# Calculated Young's modulus and elastic constant C44 of crystals that contain zirconium

Calculations with MACE-MPA-0 in MACE 0.3.16 yield the Young's modulus and elastic constant C44 of the 8 crystals that contain zirconium in the table.

| crystal | structure | Young's modulus (GPa) | C44 (GPa) |
|---|---|---|---|
| Zr2NbCN2 | I4mm | 345.33 | 100 |
| Lu2Zr2O7 | Fd-3m | 222.30 | 74 |
| ZrTi2MoN4 | P4/mmm | 262.16 | 64 |
| Zr3Ta2Si3 | P6_3/mcm | 220.97 | 63 |
| Sr2ZrPbO6 | Fm-3m | 170.71 | 53 |
| ZrZn2 | cubic Laves | 129.84 | 49 |
| ZrAlN | P31m | 138.02 | 40 |
| ZrWN | P3m1 | 120.89 | 22 |

The Young's modulus of Zr2NbCN2, 345.33 GPa, is the highest in the table, and that of ZrWN, 120.89 GPa, is the lowest. Crystals with a higher Young's modulus tend to have a higher elastic constant C44 as well. An exception is ZrTi2MoN4: its Young's modulus is higher than that of Lu2Zr2O7 (262.16 GPa against 222.30 GPa), yet its elastic constant C44 is lower (64 GPa against 74 GPa).